Listed below are 12 crystals of space group Cm together with their longitudinal speed of sound, shear modulus and mean nearest-neighbour distance, as calculated in VASP 6.6.1 at the PBEsol level.

```
crystal,longitudinal speed of sound (km/s),shear modulus (GPa),mean nearest-neighbour distance (Å)
Mg6BiSb3,3.89,18.6,2.8808
ZnCd2HgTe4,3.19,16.0,2.7223
Cd4SeS3,4.00,16.4,2.5396
Ga3InSbAs3,4.36,33.1,2.4979
Al3GaInAs5,5.13,37.0,2.4699
Si2Ge3Sn,5.32,46.7,2.4363
AlGa2SbP2,5.49,42.1,2.4010
Ga2InAsP2,5.18,41.8,2.3985
Al2Ga3AsP4,6.30,48.0,2.3670
Ba2CuAgO3,3.59,17.0,2.0456
MgGeO3,6.72,57.4,1.8315
KLaC2O6,4.14,19.9,1.5422
```

Of the crystals listed, MgGeO3 has the highest shear modulus (57.4 GPa) and ZnCd2HgTe4 the lowest (16.0 GPa). As a general trend, a crystal with a higher longitudinal speed of sound tends to have a higher shear modulus too. One case running against this is Cd4SeS3, whose longitudinal speed of sound (4.00 km/s) exceeds that of Mg6BiSb3 (3.89 km/s) while its shear modulus (16.4 GPa) is lower than that of Mg6BiSb3 (18.6 GPa). Averaged over the 3 crystals that contain phosphorus, the shear modulus is 44.0 GPa. For the remaining crystals it is 29.1 GPa.